Scope: 11 crystals of two elements. Quantities: density, Young's modulus and elastic constant C11. Method: EAM, run in LAMMPS.

```
crystal  structure  density (g/cm³)  Young's modulus (GPa)  C11 (GPa)
TiPd     CsCl type              7.6                   83.5        155
Co7Cu       P4/mmm              8.8                  162.5        278
Fe3Pd2        R-3m              9.7                  134.3        250
FeMo7        Im-3m              9.9                  298.9        395
Ag5Pd3      I4/mmm             11.1                  105.5        201
TaPd8       I4/mmm             12.6                   93.0        227
Ta3Mo5       Im-3m             12.9                  257.2        355
WMo      CsCl type             14.6                  356.9        488
FePt        P4/mmm             16.2                  160.2        318
W3Mo        P4/mmm             16.9                  381.7        493
CuPt8       I4/mmm             20.6                  200.0        387
```

The Young's modulus and the elastic constant C11 tend to rise together. Where the Young's modulus is higher, the elastic constant C11 is mostly higher. One exception is Co7Cu against FePt: Co7Cu has the higher Young's modulus (162.5 GPa against 160.2 GPa), yet its elastic constant C11 is lower (278 GPa against 318 GPa). The extremes of elastic constant C11 are 493 GPa for W3Mo and 155 GPa for TiPd.